### Calculated volume per atom, density and maximum atomic spin moment of crystals that contain terbium

The following table holds calculated values of the volume per atom, density and maximum atomic spin moment for 6 crystals that contain terbium. The calculations were done with PBE in VASP 6.6.1. The mean atomic mass is listed for reference. It follows from the formula and is not a result of the calculations.

| crystal | mean atomic mass (u) | volume per atom (Å³) | density (g/cm³) | max. spin moment of an atom (μB) |
|---|---|---|---|---|
| TbNi4Si (Cmmm) | 70.30 | 13.7 | 8.528 | 5.796 |
| TbS (rock salt) | 95.50 | 22.0 | 7.207 | 5.526 |
| Tb2BiO2 (I4/mmm) | 111.77 | 21.0 | 8.831 | 5.756 |
| TbAs (rock salt) | 116.93 | 25.3 | 7.678 | 5.750 |
| Tb3Al (Cu3Au type) | 125.94 | 26.6 | 7.857 | 5.741 |
| TbTe (rock salt) | 143.26 | 30.9 | 7.688 | 5.460 |

Where the mean atomic mass is higher, the volume per atom is mostly larger too. Against this tendency, Tb2BiO2 has a higher mean atomic mass than TbS (111.77 u against 95.50 u) and still a smaller volume per atom (21.0 Å³ against 22.0 Å³). The largest volume per atom in the table is found for TbTe (30.9 Å³), and the smallest for TbNi4Si (13.7 Å³).